Worked example: change in volume per atom and distance to the site's neighbours of point defects in crystals that contain niobium

For this exercise we take 7 point defects in crystals that contain niobium and tabulate their change in volume per atom and distance to the site's neighbours. Every value was calculated with PBEsol, using VASP.

| crystal | crystal structure | defect | change in volume (%) | mean distance to neighbours (Å) |
|---|---|---|---|---|
| TaNb2N3 | Amm2 | 16.7% S | 7.4 | 2.344 |
| HfNbCN | R3m | B-doped, +1.5% biaxial strain in the (0001) plane, cell of 28 atoms | 0.4 | 2.267 |
| Ta2NbC3 | P-3m1 | Mo-doped, cell of 24 atoms | -0.6 | 2.221 |
| Ba2NbFeO6 | Fm-3m | Sn-doped, cell of 40 atoms | -0.3 | 2.088 |
| NbSnS2 | P6_3/mmc | 6.25% O | -0.8 | 2.082 |
| LiNbO2 | P6_3/mmc | 25% Ti | -1.5 | 2.061 |
| TiNbO4 | Imm2 | 12.5% N | -0.9 | 1.954 |

The distance to the site's neighbours is largest for TaNb2N3 with 16.7% S (2.344 Å) and smallest for TiNbO4 with 12.5% N (1.954 Å). As a general tendency, where the change in volume per atom is larger, the distance to the site's neighbours is larger too. This does not hold for every pair. Although the change in volume per atom of Sn-doped Ba2NbFeO6 (-0.3 %) is larger than that of Mo-doped Ta2NbC3 (-0.6 %), the distance to the site's neighbours of Sn-doped Ba2NbFeO6 is smaller: 2.088 Å against 2.221 Å. Averaged over the 3 crystals that contain oxygen, the distance to the site's neighbours comes to 2.034 Å, compared with 2.228 Å for the rest.